# Computed formation energy and mean nearest-neighbour distance for crystals that contain mercury

For 19 crystals that contain mercury, the table gives the formation energy and mean nearest-neighbour distance obtained from PBEsol calculations in VASP. The column of mean atomic mass needs no calculation, since it follows from the formula.

| crystal | structure | mean atomic mass (u) | formation energy (eV/atom) | mean nearest-neighbour distance (Å) |
|---|---|---|---|---|
| Zn2HgSn | F-43m | 113 | 0.1935 | 2.975 |
| NiHg4 | Im-3m | 172 | -0.0320 | 2.612 |
| Hg2Pt | P4/mmm | 199 | -0.0900 | 2.784 |
| Hg7Se6S | Imm2 | 136 | -0.1930 | 2.625 |
| Hg2SnS3 | P-3m1 | 103 | -0.2259 | 2.754 |
| ZnHgTeS | Pmm2 | 106 | -0.3232 | 2.491 |
| CaHg2Sb2 | P-3m1 | 137 | -0.3288 | 2.924 |
| Al2HgTe4 | I-4 | 109 | -0.3383 | 2.663 |
| GaAgHg2S4 | Pmn2_1 | 88 | -0.3448 | 2.377 |
| CdHgSeS | Pmm2 | 106 | -0.3791 | 2.567 |
| MgZnHgTe3 | Cm | 112 | -0.4299 | 2.688 |
| ZnCdHgSe3 | P3m1 | 103 | -0.4479 | 2.546 |
| Zn2HgSe3 | Imm2 | 95 | -0.5010 | 2.475 |
| Cd5HgS6 | P3m1 | 80 | -0.5446 | 2.528 |
| Ga2HgS4 | Aem2 | 67 | -0.5523 | 2.301 |
| Al4FeHgS8 | F-43m | 44 | -0.8606 | 2.374 |
| Mg2HgO3 | P-3m1 | 50 | -1.8901 | 2.166 |
| La2HgSnO6 | P4/mmm | 69 | -1.9079 | 2.199 |
| Ta2CuHgO6 | R32 | 72 | -1.9459 | 2.054 |

Where the mean nearest-neighbour distance is larger, the mean atomic mass is usually higher too. With a mean nearest-neighbour distance of 2.754 Å, Hg2SnS3 exceeds NiHg4 (2.612 Å) in this respect, yet the mean atomic mass of Hg2SnS3, 103 u, is lower than that of NiHg4, 172 u. The largest mean nearest-neighbour distance in the table belongs to Zn2HgSn (2.975 Å), the smallest to Ta2CuHgO6 (2.054 Å). Although the mean nearest-neighbour distance of Hg2Pt (2.784 Å) is close to that of Hg2SnS3 (2.754 Å), the mean atomic masses are clearly apart, 199 u and 103 u.